## Results for crystals that contain copper: formation energy and electronic permittivity

Below are 10 crystals that contain copper with their formation energy and electronic permittivity, each calculated with PBE using VASP.

| crystal | structure | formation energy (eV/atom) | electronic relative permittivity |
|---|---|---|---|
| LaCuO2 | R-3m | -2.35 | 4.8 |
| ScAlCu2O4 | P2/m | -2.18 | 5.8 |
| AlCuO2 | P6_3/mmc | -2.08 | 5.5 |
| SrCu2O2 | I4_1/amd | -1.39 | 5.9 |
| LiCuCl2 | P3m1 | -1.14 | 3.4 |
| LiCuCl2 | R-3m | -1.02 | 4.1 |
| CsCu3O2 | P-3m1 | -0.75 | 4.4 |
| TaCu3S4 | P-43m | -0.62 | 6.0 |
| NbCu3Se4 | P-43m | -0.53 | 7.2 |
| LiCuHBr | R3m | -0.46 | 4.3 |

Across the table, the formation energy does not follow the electronic permittivity in any obvious way. The 3 crystals that contain lithium have a mean electronic permittivity of 3.9, and the others one of 5.7. The electronic permittivity spans from 3.4 for LiCuCl2 (P3m1) to 7.2 for NbCu3Se4.